Below are 12 crystals that contain arsenic with their estimated Vickers hardness and volume per atom, all computed with PET-MAD-S 1.6 using UPET.

```
crystal        structure  estimated Vickers hardness (GPa)  volume per atom (Å³)
Ga2InSbAs2          Imm2                               4.7                  26.5
In5Sb2As3             Cm                               3.5                  30.9
Ga2In4Sb3As3          C2                               4.0                  29.5
Al5InAs6            Pmm2                               5.6                  23.7
Al7Sb6As             R3m                               4.2                  28.6
Al3In2As3P2          R3m                               5.4                  24.0
In2AsP               R3m                               4.0                  27.0
Ga5BAs2N4           P3m1                              11.3                  13.4
Al3In3Sb2AsP3       Aem2                               4.8                  25.9
Ga4SbAsP2             Cm                               6.1                  22.9
Ga5As4P             Imm2                               6.3                  22.3
In6SbAs3P2            Cm                               3.9                  28.5
```

Sorting by volume per atom roughly reverses the order by estimated Vickers hardness, with lower estimated Vickers hardnesses mostly among crystals of larger volume per atom. An exception: Ga2In4Sb3As3 has a larger volume per atom than In6SbAs3P2 (29.5 Å³ against 28.5 Å³), yet its estimated Vickers hardness is higher (4.0 GPa against 3.9 GPa).